We calculate the maximum atomic spin moment, maximum gap near the Fermi level, defect formation energy and maximum shift of a host atom of 6 point defects in crystals that contain oxygen with r2SCAN in the unnamed plane-wave code and collect the values in the table below.

```
crystal,crystal structure,defect,max. spin moment of an atom (μB),max. gap near the Fermi level (eV),defect formation energy (eV),max. shift of a host atom (Å)
YScSiO5,C2,"Y interstitial, cell of 33 atoms",0.381,4.1,4.4,1.1
MgZnSn2O6,R3,"Zn-on-Sn antisite (site 2 of 2), cell of 40 atoms",0.228,2.3,4.4,0.1
LiTaO3,R3c,"Ta vacancy, cell of 39 atoms",0.968,2.2,19.2,0.7
CrPb2O5,C2/m,"Pb interstitial, cell of 33 atoms",0.689,1.2,2.2,0.6
SnO2,P4_2/mnm,"F interstitial, cell of 25 atoms",0.359,1.0,1.3,0.4
MnHO2,P2_1/c,"H vacancy, cell of 31 atoms",3.237,0.4,1.5,0.3
```

In most pairs of crystals, the one with the larger maximum gap near the Fermi level also has the higher defect formation energy. The Y interstitial in YScSiO5 and the Ta vacancy in LiTaO3 go against this tendency: the Y interstitial in YScSiO5 has the larger maximum gap near the Fermi level (4.1 eV against 2.2 eV), yet its defect formation energy is lower (4.4 eV against 19.2 eV). Of all entries, the Y interstitial in YScSiO5 reaches the largest maximum gap near the Fermi level (4.1 eV), while the H vacancy in MnHO2 stays at the smallest (0.4 eV).